This table holds calculated values, not measured ones: the surface energy and maximum atomic spin moment of 8 films with (110) faces, obtained with PBE in the unnamed code.

```
crystal,crystal structure,film,surface energy (J/m²),max. spin moment of an atom (μB)
SrEuO2(110),P4/mmm,7.7 Å,0.506,6.622
GdScSi2(110),Amm2,8.4 Å,1.104,6.978
ZrHfCrN3(110),I4mm,4.5 Å,1.260,2.410
FeCoPd2(110),Pmmm,8.8 Å,1.555,3.086
MnFeB8(110),P2/m,7.5 Å,1.759,0.488
Al2CoRh(110),P4/mmm,6.2 Å,1.979,0.456
FeNi(110),P4/mmm,8.7 Å,2.374,2.951
Co(110),fcc,20.0 Å,2.446,1.885
```

A larger maximum atomic spin moment usually goes with a lower surface energy here. Compare FeNi(110) with MnFeB8(110). Although FeNi(110) has the larger maximum atomic spin moment, 2.951 μB against 0.488 μB, its surface energy of 2.374 J/m² is higher than that of MnFeB8(110), 1.759 J/m². The surface energy ranges from 0.506 J/m² for SrEuO2(110) to 2.446 J/m² for Co(110).